## Distance to the site's neighbours, density of states near the Fermi level and change in volume per atom of point defects in crystals that contain silicon

Below you will find 9 point defects in crystals that contain silicon with their distance to the site's neighbours, density of states near the Fermi level and change in volume per atom, all of them computed with r2SCAN+D3(BJ)-ATM in the unnamed plane-wave code.

<table>
<tr><th>crystal</th><th>crystal structure</th><th>defect</th><th>mean distance to neighbours (Å)</th><th>DOS within 0.4 eV of the Fermi level (states/eV per atom)</th><th>change in volume (%)</th></tr>
<tr><td>Ti3IrSi4</td><td>Pm</td><td>12.5% Bi</td><td>2.911</td><td>0.55</td><td>8.572</td></tr>
<tr><td>ScZnSi</td><td>P-6m2</td><td>8.33% Ti</td><td>2.850</td><td>0.38</td><td>-1.378</td></tr>
<tr><td>TaV2MoSi4</td><td>Pmm2</td><td>12.5% Zr</td><td>2.850</td><td>0.56</td><td>2.508</td></tr>
<tr><td>TaW2Si6</td><td>C2/m</td><td>Sc-doped, cell of 45 atoms</td><td>2.687</td><td>0.20</td><td>0.662</td></tr>
<tr><td>NbSiC2</td><td>P3m1</td><td>Sc-doped, cell of 32 atoms</td><td>2.137</td><td>0.30</td><td>0.597</td></tr>
<tr><td>Si5Ge2SnC4</td><td>P3m1</td><td>5% Ga</td><td>2.117</td><td>0.09</td><td>0.574</td></tr>
<tr><td>WSiC2</td><td>P3m1</td><td>Al-doped, cell of 48 atoms</td><td>1.997</td><td>0.32</td><td>0.636</td></tr>
<tr><td>TaSiC2</td><td>P3m1</td><td>N-doped, cell of 48 atoms</td><td>1.964</td><td>0.14</td><td>-0.458</td></tr>
<tr><td>Si3C</td><td>Imm2</td><td>8.33% B</td><td>1.700</td><td>0.09</td><td>-5.742</td></tr>
</table>

The change in volume per atom ranges from -5.742 % for Si3C with 8.33% B to 8.572 % for Ti3IrSi4 with 12.5% Bi. There is a general tendency for the distance to the site's neighbours and the change in volume per atom to rise together, though not in every case. ScZnSi with 8.33% Ti and Al-doped WSiC2 go against this. The distance to the site's neighbours of ScZnSi with 8.33% Ti is larger (2.850 Å against 1.997 Å), but its change in volume per atom is smaller than that of Al-doped WSiC2 (-1.378 % against 0.636 %). On average, the change in volume per atom is -0.879 % for the 5 crystals that contain carbon and 2.591 % for the remaining ones.